The table below lists change in volume per atom and distance to the site's neighbours for 13 point defects in crystals that contain platinum, all calculated with EAM in LAMMPS.

| crystal | crystal structure | defect | change in volume (%) | mean distance to neighbours (Å) |
|---|---|---|---|---|
| Fe3Pt | Cu3Au type | 25% Pb | 9.2 | 2.75 |
| Ni7Pt | C2/m | 14.3% Pd | 5.4 | 2.56 |
| Fe2Ni9Pt | Cmmm | 5.56% Al | 1.7 | 2.55 |
| TiPt8 | I4/mmm | 12.5% Au | 1.4 | 2.80 |
| TiPt3 | P6_3/mmc | 8.33% Au | 1.0 | 2.82 |
| AlPt | P2_13 | Au-doped, cell of 64 atoms | 0.4 | 2.69 |
| PdPt | R-3m | Au-doped, cell of 32 atoms | 0.4 | 2.77 |
| NiPt | R-3m | Pd-doped, cell of 32 atoms | 0.2 | 2.63 |
| Ni5Pt2 | R-3m | 5% Fe | 0.1 | 2.56 |
| Fe3Ni8Pt | Pmmm | 6.25% Co | 0.1 | 2.50 |
| FeCoNiPt | Pmmm | 25% Cu | 0.0 | 2.56 |
| CuPt7 | Fm-3m | Co-doped, cell of 32 atoms | 0.0 | 2.73 |
| FeCoPt2 | P4/mmm | Cu-doped, cell of 32 atoms | 0.0 | 2.64 |

Sorting by change in volume per atom leaves the distance to the site's neighbours column without any clear trend. TiPt3 with 8.33% Au comes out with the largest distance to the site's neighbours, 2.82 Å. The smallest distance to the site's neighbours belongs to Fe3Ni8Pt with 6.25% Co, at 2.50 Å.